**Calculated maximum atomic spin moment and gap between filled and empty levels for point defects in crystals that contain oxygen**

The table below lists the maximum atomic spin moment and gap between filled and empty levels of 6 point defects in crystals that contain oxygen, all calculated with PBE0@PBE in GPAW 26.7.0. Structures: relaxed earlier with LDA, then used as they were.

| crystal | crystal structure | defect | max. spin moment of an atom (μB) | gap between filled and empty levels (eV) |
|---|---|---|---|---|
| ZrSiGe2O8 | C2/m | Bi-doped, cell of 48 atoms | 0.228 | 1.7 |
| Mg2NbAlO6 | R3 | Ge-doped, cell of 40 atoms | 0.197 | 1.5 |
| Si2CO6 | C2 | H interstitial, cell of 37 atoms | 0.280 | 4.4 |
| SiO2 | P4_32_12 | Si vacancy, cell of 23 atoms | 0.571 | 3.2 |
| Si3GeO8 | C2 | Si vacancy (site 2 of 2), cell of 23 atoms | 0.567 | 3.2 |
| YClO | P4/nmm | Cl vacancy, cell of 23 atoms | 0.036 | 1.6 |

The largest gap between filled and empty levels belongs to the H interstitial in Si2CO6 (4.4 eV), the smallest to Ge-doped Mg2NbAlO6 (1.5 eV). On the whole, maximum atomic spin moment goes up with gap between filled and empty levels: where the gap between filled and empty levels is larger, the maximum atomic spin moment tends to be larger too. Compare the H interstitial in Si2CO6 and the Si vacancy in SiO2: the H interstitial in Si2CO6 has a gap between filled and empty levels of 4.4 eV and the Si vacancy in SiO2 one of 3.2 eV, so the H interstitial in Si2CO6 has the larger gap between filled and empty levels. Its maximum atomic spin moment is smaller, though: 0.280 μB for the H interstitial in Si2CO6, 0.571 μB for the Si vacancy in SiO2.